Overview of minimum direct gaps in crystals that contain selenium

This table collects 9 crystals that contain selenium. Their minimum direct gaps were calculated with CP2K 2026.2 at the LDA level. We started from structures that had been relaxed with PBE. The mean atomic mass is not a calculated result. It follows directly from the formula.

| crystal | structure | mean atomic mass (u) | minimum direct gap (eV) |
|---|---|---|---|
| TiSe2O6 | P2_1/c | 33.53 | 2.4 |
| MgZn3SeS3 | R3m | 49.45 | 1.3 |
| Sc4Se2SO3 | C2 | 41.78 | 1.1 |
| Mg2Zn3SnSe3S3 | P31m | 58.05 | 1.1 |
| Zn4CdSe5 | I-4m2 | 76.88 | 0.7 |
| ZnCdSe2 | R3m | 83.93 | 0.4 |
| ZnCd5Se6 | R3 | 91.77 | 0.3 |
| Ga2SeS2 | Imm2 | 56.51 | 0.3 |
| Zn3Cd2TeSe4 | Imm2 | 86.44 | 0.2 |

Looking at minimum direct gap and mean atomic mass side by side, most crystals with a larger minimum direct gap show a lower mean atomic mass. The trend does not hold for Zn4CdSe5 and Ga2SeS2. Zn4CdSe5 has a larger minimum direct gap than Ga2SeS2 (0.7 eV and 0.3 eV). Its mean atomic mass of 76.88 u is still higher than the 56.51 u of Ga2SeS2.

Among the crystals in the table, TiSe2O6 has the largest minimum direct gap at 2.4 eV, and Zn3Cd2TeSe4 has the smallest at 0.2 eV. If you split the table, the 4 crystals that contain cadmium come to a mean minimum direct gap of 0.4 eV, compared with 1.2 eV for the rest.